**Maximum zone-centre phonon frequency without LO shift and Young's modulus of crystals of three elements**

For 11 crystals of three elements, the maximum zone-centre phonon frequency without LO shift and Young's modulus were calculated with PET-OMat-S in UPET and collected in the table below.

```json
[
  {"crystal": "V4Fe4N", "structure": "Imm2", "max. phonon at Γ, no LO shift (cm⁻¹)": 686.4, "Young's modulus (GPa)": 230.9},
  {"crystal": "Ta8Nb2C5", "structure": "C2/m", "max. phonon at Γ, no LO shift (cm⁻¹)": 662.9, "Young's modulus (GPa)": 282.6},
  {"crystal": "In2CS", "structure": "R3m", "max. phonon at Γ, no LO shift (cm⁻¹)": 503.7, "Young's modulus (GPa)": 79.8},
  {"crystal": "W2MoSi6", "structure": "C2/m", "max. phonon at Γ, no LO shift (cm⁻¹)": 430.8, "Young's modulus (GPa)": 384.2},
  {"crystal": "VNi2Si", "structure": "Pmm2", "max. phonon at Γ, no LO shift (cm⁻¹)": 332.7, "Young's modulus (GPa)": 143.9},
  {"crystal": "TaAlCu2", "structure": "P4mm", "max. phonon at Γ, no LO shift (cm⁻¹)": 306.9, "Young's modulus (GPa)": 147.8},
  {"crystal": "Fe4Co3Pd", "structure": "Im-3m", "max. phonon at Γ, no LO shift (cm⁻¹)": 295.4, "Young's modulus (GPa)": 97.6},
  {"crystal": "NbAsI", "structure": "Cm", "max. phonon at Γ, no LO shift (cm⁻¹)": 273.9, "Young's modulus (GPa)": 40.7},
  {"crystal": "Ni2Ir4Ge3", "structure": "Amm2", "max. phonon at Γ, no LO shift (cm⁻¹)": 266.8, "Young's modulus (GPa)": 114.7},
  {"crystal": "Ni4Cu5Sn3", "structure": "P3m1", "max. phonon at Γ, no LO shift (cm⁻¹)": 210.6, "Young's modulus (GPa)": 75.4},
  {"crystal": "GaInSb2", "structure": "P3m1", "max. phonon at Γ, no LO shift (cm⁻¹)": 189.9, "Young's modulus (GPa)": 53.4}
]
```

V4Fe4N showed the highest maximum zone-centre phonon frequency without LO shift in the table (686.4 cm⁻¹), while the lowest maximum zone-centre phonon frequency without LO shift, 189.9 cm⁻¹, was found for GaInSb2. The crystals with the higher maximum zone-centre phonon frequency without LO shift generally also had the higher Young's modulus. An exception was In2CS: its maximum zone-centre phonon frequency without LO shift of 503.7 cm⁻¹ was higher than the 306.9 cm⁻¹ of TaAlCu2, yet its Young's modulus, 79.8 GPa, was lower than that of TaAlCu2, 147.8 GPa. V4Fe4N and W2MoSi6 likewise did not follow the tendency: with 686.4 cm⁻¹ against 430.8 cm⁻¹, V4Fe4N had the higher maximum zone-centre phonon frequency without LO shift, while its Young's modulus was lower, at 230.9 GPa against 384.2 GPa for W2MoSi6. The 3 crystals that contain nickel had a mean maximum zone-centre phonon frequency without LO shift of 270.0 cm⁻¹, the others a mean of 418.7 cm⁻¹.